Here we have 12 crystals that contain tellurium, and the table gives their Young's modulus, elastic constant C12 and effective electron mass as we calculate them with PBE+D3(BJ) in VASP.

```
crystal    structure  Young's modulus (GPa)  C12 (GPa)  electron mass (mₑ)
YTeCl         P6_3mc                     29         21                 0.6
AlInTe2        P-6m2                     38         19                 0.5
Sc2Te2ICl       P3m1                     38         17                 0.8
InBiTeSe2        R3m                     38         34                 0.2
Ga2TeSe       P6_3mc                     43         21                 0.1
Ga2TeSe         P3m1                     44         21                 0.1
Sc2Te2Se         R3m                     54         21                 0.5
Sb2Te2S          R3m                     63         26                 0.1
BiAsTeSe2        R3m                     67         27                 0.1
WMoTe4         P-6m2                     95         27                 0.4
MoTeS            R3m                     99         42                 0.6
Mo2TeSeS2        R3m                    103         45                 0.5
```

If we compare any two crystals, the one with the higher Young's modulus most often has the higher elastic constant C12 as well. Take Sc2Te2Se and InBiTeSe2. The Young's modulus of Sc2Te2Se is higher, 54 GPa against 38 GPa, but its elastic constant C12, 21 GPa, is lower than that of InBiTeSe2, 34 GPa. Among these crystals, 3 contain molybdenum. Their elastic constant C12 averages 38 GPa, compared with 23 GPa for the others.